## Volume per atom and elastic constant C12 across crystals that contain oxygen

Each row is one of 9 crystals that contain oxygen, with its volume per atom and elastic constant C12 as calculated with rigid-ion Morse in LAMMPS.

```
crystal,volume per atom (Å³),C12 (GPa)
Zn4SiGeSn2O12 (R3),10.040,141.5
Mg2ScAl3O8 (R-3m),10.096,141.5
ZrZn2GeO6 (R3),10.454,134.3
MnSnO3 (R32),12.001,100.3
Mg4GeSnO8 (P3m1),11.939,94.9
Mg4SiSnO8 (P3m1),11.658,92.4
MgZnO2 (P-4m2),11.883,76.7
Sr4ZrO6 (R-3c),16.260,59.6
SiO2 (P3_221),12.676,8.9
```

Here's one grouping: 3 crystals that contain germanium, with a mean elastic constant C12 of 123.6 GPa, and the others, with a mean of 79.9 GPa. On the whole, elastic constant C12 and volume per atom pull in opposite directions, in the sense that crystals whose elastic constant C12 is higher mostly have a smaller volume per atom. Not every pair fits. With 100.3 GPa, MnSnO3 has a higher elastic constant C12 than Mg4SiSnO8 (92.4 GPa), and still its volume per atom of 12.001 Å³ is larger than that of Mg4SiSnO8, 11.658 Å³.